**A look at volume per atom and density in crystals of space group R3m**

For 6 crystals of space group R3m, the volume per atom and density listed here come from calculations with PBEsol, carried out in ABINIT. The mean atomic mass does not come from the calculations at all but simply from the composition in the formula.

| crystal | volume per atom (Å³) | density (g/cm³) | mean atomic mass (u) |
|---|---|---|---|
| BiO | 20.87 | 8.9 | 112.49 |
| BiTe3 | 31.55 | 7.8 | 147.94 |
| WS2 | 18.27 | 7.5 | 82.65 |
| SbAs | 25.26 | 6.5 | 98.34 |
| GaInP2 | 22.76 | 4.5 | 61.62 |
| Al2O3 | 9.15 | 3.7 | 20.39 |

Of all the crystals listed, BiO has the highest density, namely 8.9 g/cm³, and Al2O3 the lowest, namely 3.7 g/cm³. Broadly speaking, a higher density goes hand in hand with a higher mean atomic mass in this table. The trend does not always hold. BiO has a higher density than BiTe3 (8.9 g/cm³ against 7.8 g/cm³), yet its mean atomic mass is lower: 112.49 u compared with 147.94 u. Why is BiTe3 less dense than BiO when its atoms are heavier? Because they are packed less tightly, at 31.55 Å³ per atom against 20.87 Å³, and the extra space outweighs the extra mass.